I ran PBE+U calculations in VASP 6.6.1 for 20 crystals that contain nickel, and the table gives the resulting net spin moment per atom and formation energy. The mean atomic mass did not need a calculation and simply followed from the chemical formula. These results said nothing about whether each crystal can actually be made. Some of them exist only on paper.

<table>
<tr><th>crystal</th><th>structure</th><th>net moment per atom (μB)</th><th>formation energy (eV/atom)</th><th>mean atomic mass (u)</th></tr>
<tr><td>Li3Fe4NiO8</td><td>C2/m</td><td>0.44</td><td>-1.81</td><td>26.9</td></tr>
<tr><td>RbMg3NiF9</td><td>P-6c2</td><td>0.14</td><td>-3.33</td><td>27.7</td></tr>
<tr><td>MgV4NiO8</td><td>Cc</td><td>0.00</td><td>-2.44</td><td>29.6</td></tr>
<tr><td>TiNi2O5</td><td>C2/c</td><td>0.25</td><td>-1.81</td><td>30.7</td></tr>
<tr><td>RbNa2NiF5</td><td>P4/mbm</td><td>0.22</td><td>-2.56</td><td>31.7</td></tr>
<tr><td>Cr3Ni9O16</td><td>P-4m2</td><td>0.23</td><td>-1.41</td><td>33.6</td></tr>
<tr><td>Cr3CdNiO8</td><td>R-3m</td><td>0.61</td><td>-1.73</td><td>35.0</td></tr>
<tr><td>Na2Ni2TeO6</td><td>C2/m</td><td>0.00</td><td>-1.67</td><td>35.2</td></tr>
<tr><td>ScNi2SbO6</td><td>R3</td><td>0.00</td><td>-2.19</td><td>38.0</td></tr>
<tr><td>MnZn3Ni4O8</td><td>C2/m</td><td>0.31</td><td>-1.46</td><td>38.4</td></tr>
<tr><td>Rb4MgNi3F12</td><td>Cmmm</td><td>0.10</td><td>-2.86</td><td>38.5</td></tr>
<tr><td>NaLuNi2F8</td><td>I422</td><td>0.33</td><td>-3.11</td><td>38.9</td></tr>
<tr><td>Mn2NiTeO6</td><td>P2_1/c</td><td>0.00</td><td>-1.71</td><td>39.2</td></tr>
<tr><td>Ga2Ni2Sb2O9</td><td>Pbam</td><td>0.19</td><td>-1.65</td><td>43.0</td></tr>
<tr><td>BaLaNi3O7</td><td>Cm</td><td>0.00</td><td>-1.89</td><td>47.0</td></tr>
<tr><td>Cd3CoNiO6</td><td>R-3c</td><td>0.09</td><td>-1.15</td><td>50.1</td></tr>
<tr><td>MnNi2Ag6O6</td><td>C2/c</td><td>0.00</td><td>-0.61</td><td>61.0</td></tr>
<tr><td>EuNi5AsP2</td><td>Cmcm</td><td>0.78</td><td>-0.68</td><td>64.7</td></tr>
<tr><td>Tl2Ni2O3F2</td><td>C2/m</td><td>0.00</td><td>-1.32</td><td>68.0</td></tr>
<tr><td>Eu3Ni2Si</td><td>Fd-3m</td><td>3.69</td><td>-0.08</td><td>100.2</td></tr>
</table>

Across these crystals, knowing the formation energy told little about the net spin moment per atom. The 14 crystals that contain oxygen had a mean net spin moment per atom of 0.15 μB, against 0.88 μB for the rest.